Computed maximum atomic spin moment and work function of selected single layers

Using VASP 6.6.1 with PBEsol, the maximum atomic spin moment and work function of 13 single layers were calculated, and they are listed in the following table.

| crystal | max. spin moment of an atom (μB) | work function (eV) |
|---|---|---|
| NiPd5Br2 | 1.1 | 5.033 |
| FeNiO4 | 1.8 | 7.323 |
| VF3 | 1.9 | 5.686 |
| CoPd5I2 | 2.3 | 4.322 |
| NbCrSe2S2 | 2.3 | 5.304 |
| VAlTe4 | 1.1 | 4.958 |
| TiPS4 | 0.3 | 4.984 |
| CdFeBr4 | 3.5 | 5.229 |
| VBr3 | 1.9 | 5.444 |
| CoPS3 | 0.1 | 4.783 |
| FeRuCl6 | 3.6 | 6.107 |
| MgFeI3Cl | 3.4 | 4.954 |
| NiO8F2 | 1.4 | 7.094 |

In this table, the work function and the maximum atomic spin moment show no clear relation. The maximum atomic spin moment ranges from 0.1 μB for CoPS3 to 3.6 μB for FeRuCl6.